For 7 crystals of three elements I computed the bulk modulus and band gap with PBEsol+SOC. The calculations were carried out in the unnamed code, and the table summarizes the results. Unlike the other columns, the mean atomic mass is not a result of the calculations but is fixed by the formula.

| crystal | bulk modulus (GPa) | mean atomic mass (u) | band gap (eV) |
|---|---|---|---|
| LaAlO3 | 208 | 42.8 | 3.38 |
| BaLiF3 | 78 | 40.3 | 6.57 |
| CsSnI3 | 18 | 126.5 | 0.22 |
| TlCdF3 | 67 | 74.8 | 3.49 |
| CsPbI3 | 17 | 144.2 | 0.06 |
| PbTiO3 | 190 | 60.6 | 1.53 |
| CsHgCl3 | 35 | 88.0 | 0.00 |

Crystals with a higher bulk modulus tend to have a lower mean atomic mass, although the trend is not strict. The trend breaks down for LaAlO3 relative to BaLiF3. Its bulk modulus is higher, at 208 GPa against 78 GPa, but its mean atomic mass is higher, at 42.8 u against 40.3 u.

Of the crystals in the table, LaAlO3 has the highest bulk modulus, 208 GPa, and CsPbI3 has the lowest, 17 GPa. Splitting the table, the 3 crystals that contain caesium average 23 GPa in bulk modulus, while the others average 136 GPa.